For 17 crystals of space group P6_3/mmc, the density and volume per atom were calculated with HISS. The calculations were run in the unnamed code, and the results are collected in the table.

```
crystal	density (g/cm³)	volume per atom (Å³)
LiLaO2	4.18	17.680
BaNiS3	4.52	21.465
IrRu3	15.60	13.185
LaAgO2	5.98	19.352
Ti2In	6.45	18.071
LaCuO2	5.40	18.023
MoAs	9.10	15.589
Ti2Al	4.20	16.168
MoP	7.56	13.941
BaO	5.19	24.525
Ti2Sn	6.69	17.732
CaCuP	4.03	18.498
MoN	9.44	9.670
Ru3Mo	12.24	13.535
CaCuSb	5.27	23.653
CaCuAs	4.93	20.043
MoC	8.89	10.080
```

For IrRu3, a density of 15.60 g/cm³ is calculated, which is the highest in the table. The lowest density is that of CaCuP, 4.03 g/cm³. Density and volume per atom tend to run in opposite directions: where the density is higher, the volume per atom is mostly smaller. This does not hold for every pair. LaAgO2 has a higher density than Ti2Al (5.98 g/cm³ against 4.20 g/cm³), but a larger volume per atom (19.352 Å³ against 16.168 Å³). LaAgO2 is denser than Ti2Al even though its volume per atom is larger. This is because its atoms are heavier on average, with a mean atomic mass of 70 u against 41 u. Since density is the mean atomic mass divided by the volume per atom, the heavier atoms outweigh the larger volume. The density does not follow a single direction down the group (MoN 9.44 g/cm³, MoP 7.56 g/cm³, MoAs 9.10 g/cm³). A mean density of 9.45 g/cm³ is found for the 5 crystals that contain molybdenum, compared with 6.04 g/cm³ for the rest.